The table lists the minimum optical phonon frequency, bulk modulus and shear modulus of 9 crystals of space group C2/m, calculated with PET-OMat-S in UPET. The mean atomic mass is not a result of the calculations. It follows directly from the chemical formula.

| crystal | min. optical phonon at Γ (cm⁻¹) | bulk modulus (GPa) | mean atomic mass (u) | shear modulus (GPa) |
|---|---|---|---|---|
| Cd4Pd3 | 37 | 30.6 | 109.84 | 10.20 |
| ZrVCo4Si4 | 98 | 178.8 | 49.02 | 82.01 |
| HfNb2WO8 | -65 | 210.1 | 56.34 | 75.48 |
| Nb2NiSnO8 | 125 | 71.9 | 40.93 | 43.81 |
| TaW2Si6 | 124 | 201.6 | 79.68 | 150.51 |
| CaZrNi4Ge4 | 58 | 121.3 | 65.66 | 44.25 |
| ZrTa2CrW2 | 86 | 208.1 | 145.47 | 71.52 |
| Ni5Te8 | 57 | 64.1 | 101.10 | 30.17 |
| Mn2Al6Cu3Re | 88 | 133.6 | 54.05 | 55.30 |

There is a tendency for the shear modulus to be higher in crystals whose bulk modulus is higher. This does not hold for HfNb2WO8 and TaW2Si6: HfNb2WO8 has the higher bulk modulus of the two, 210.1 GPa compared with 201.6 GPa, while its shear modulus of 75.48 GPa is lower than the 150.51 GPa of TaW2Si6. With 150.51 GPa, TaW2Si6 has the highest shear modulus in the table, while Cd4Pd3 has the lowest, 10.20 GPa. The 3 crystals that contain tungsten have a mean shear modulus of 99.17 GPa. For the others, the mean is 44.29 GPa.

A negative number in the column of phonon frequencies stands for an imaginary frequency. Such a frequency means that this form of the structure is not stable.